## Films that contain silicon: calculated mean nearest-neighbour distance and surface energy

Listed below are 13 films that contain silicon with their mean nearest-neighbour distance and surface energy, all calculated with SevenNet-0 using SevenNet.

```
crystal,crystal structure,film,mean nearest-neighbour distance (Å),surface energy (J/m²)
SiPbC2(11-20),P3m1,6.8 Å,2.0073,0.6
CoNiSiGe(010),P2_1/m,6.5 Å,2.2696,1.4
CoNiSi2(110),Pmm2,8.6 Å,2.3036,0.9
ScCo2Si2(100),I4/mmm,3.7 Å,2.3401,1.9
CoCuSiGe(010),Pmn2_1,16.9 Å,2.3506,1.2
LaNi2Si2(100),I4/mmm,6.1 Å,2.4097,1.1
CrSi2(0001),P6_422,12.7 Å,2.4269,1.5
HfTiSi2(010),Pmc2_1,10.3 Å,2.5166,2.1
LaRhSi3(100),I4mm,12.7 Å,2.5254,0.9
ZrWSi2(010),Pmc2_1,5.0 Å,2.5613,2.0
WSi2(001),I4/mmm,11.7 Å,2.5830,1.1
TiSiGe(100),C2/c,6.4 Å,2.6065,1.2
CaSi2(11-20),R-3m,9.5 Å,2.6123,0.8
```

The mean nearest-neighbour distance and the surface energy appear unrelated across these crystals. Among these crystals, the mean nearest-neighbour distance is largest for CaSi2(11-20) (2.6123 Å) and smallest for SiPbC2(11-20) (2.0073 Å). The mean nearest-neighbour distance is almost equal for ZrWSi2(010) and WSi2(001), at 2.5613 Å and 2.5830 Å. Their surface energies differ clearly, at 2.0 J/m² and 1.1 J/m².